## Calculated density of states near the Fermi level, density and lattice parameter a for crystals of space group Pnma that contain palladium

The table lists density of states near the Fermi level, density and lattice parameter a for 6 crystals of space group Pnma that contain palladium. All values were calculated at the r2SCAN level with VASP 6.6.1.

| crystal | DOS within 0.2 eV of the Fermi level (states/eV per atom) | density (g/cm³) | a (Å) |
|---|---|---|---|
| AlPd | 0.3 | 7.7 | 4.99 |
| PdSn | 0.2 | 9.6 | 6.15 |
| PdB | 0.3 | 9.1 | 6.49 |
| PdSi | 0.2 | 7.5 | 5.57 |
| PdGe | 0.2 | 9.2 | 5.80 |
| ThPd | 0.8 | 11.5 | 7.31 |

The data show a general tendency for density to increase as lattice parameter a increases. PdB and PdSn do not follow this tendency. The lattice parameter a of PdB is larger (6.49 Å vs. 6.15 Å), yet its density is lower than that of PdSn (9.1 g/cm³ vs. 9.6 g/cm³). The series PdSi 5.57 Å, PdGe 5.80 Å, PdSn 6.15 Å differs in a single element, taken from successive rows of one group. Lattice parameter a increases throughout.